# Computed density of states near the Fermi level and net spin moment per atom of films that contain nickel

What you see in the table are the density of states near the Fermi level and net spin moment per atom of 7 films that contain nickel, calculated with r2SCAN using the unnamed plane-wave code.

| crystal | crystal structure | film | DOS within 0.2 eV of the Fermi level (states/eV per atom) | net moment per atom (μB) |
|---|---|---|---|---|
| FeCo4Ni4(001) | I4/mmm | 5.2 Å | 0.997 | 1.5 |
| FeNi(110) | P4/mmm | 7.0 Å | 0.886 | 1.9 |
| Al6Ni5Cu4Ru5(110) | – | 10 Å, Cu at the surface | 0.510 | 0.2 |
| ScMnGa2Ni4(100) | – | 8 Å, Sc at the surface | 0.550 | 0.6 |
| Ba3Ni3Cl4F14(11-20) | – | 11 Å, Cl at the surface | 0.199 | 0.1 |
| Co3Ni2Pt(001) | I4_1/amd | 10.5 Å | 0.901 | 1.3 |
| MnAl2Ni(110) | P4/mmm | 5.9 Å | 0.432 | 0.9 |

If you sort by density of states near the Fermi level, the net spin moment per atom tends to climb along with it. It is a tendency, not a strict rule. Not every pair fits. For FeCo4Ni4(001) the density of states near the Fermi level is 0.997 states/eV per atom and for FeNi(110) it is 0.886 states/eV per atom, so FeCo4Ni4(001) is ahead there. Its net spin moment per atom, however, is smaller: 1.5 μB for FeCo4Ni4(001), 1.9 μB for FeNi(110). The density of states near the Fermi level is highest for FeCo4Ni4(001) (0.997 states/eV per atom) and lowest for Ba3Ni3Cl4F14(11-20) (0.199 states/eV per atom).